Calculated in-plane Young's modulus and mean nearest-neighbour distance of sheets that contain titanium

For 6 sheets that contain titanium, the in-plane Young's modulus and mean nearest-neighbour distance given below were calculated with PET-MAD-S 1.6, using UPET.

| crystal | in-plane Young's modulus (N/m) | mean nearest-neighbour distance (Å) |
|---|---|---|
| Ti4BrN4Cl3 | 142 | 2.1618 |
| TiS3 | 90 | 2.2420 |
| TiS2 | 71 | 2.4213 |
| TiSeS | 64 | 2.4623 |
| TiSe2 | 64 | 2.5544 |
| TiTe2 | 43 | 2.7800 |

TiTe2 has the largest mean nearest-neighbour distance in the table, 2.7800 Å. The smallest value, 2.1618 Å, belongs to Ti4BrN4Cl3. Crystals with a larger mean nearest-neighbour distance generally have a lower in-plane Young's modulus.